Below are 12 crystals of four elements. For each, volume per atom and band gap were calculated with LDA, using GPAW 26.7.0.

```
crystal               volume per atom (Å³)  band gap (eV)
Al3GaSb3As (R3m)                     26.63            0.3
Ga2In2Se3S (P3m1)                    24.94            0.5
LuY3Pt4Sb4 (P-43m)                   22.37            0.4
NaAg2PS4 (P-42_1m)                   21.22            1.3
AlGaAsP (I2_12_12_1)                 21.17            1.3
ScCoTeSe (P3m1)                      17.83            0.0
Cu2Ag2PF (P4mm)                      14.44            0.0
ZrGe2SnO6 (Fm-3m)                    12.79            1.7
Mn2Co4SnSb (R-3m)                    12.51            0.0
Ti2TaSiC2 (P-6m2)                    11.78            0.0
Hf3Mo3C2N4 (P3m1)                    10.74            0.0
Be2SiSnN4 (Aem2)                      9.40            2.7
```

- The volume per atom is largest for Al3GaSb3As (26.63 Å³) and smallest for Be2SiSnN4 (9.40 Å³).
- Here the band gap says little about the volume per atom. No clear trend is seen.
- Split the table by whether the crystals contain gallium. The 3 that do have a mean volume per atom of 24.25 Å³. The others have a mean of 14.79 Å³.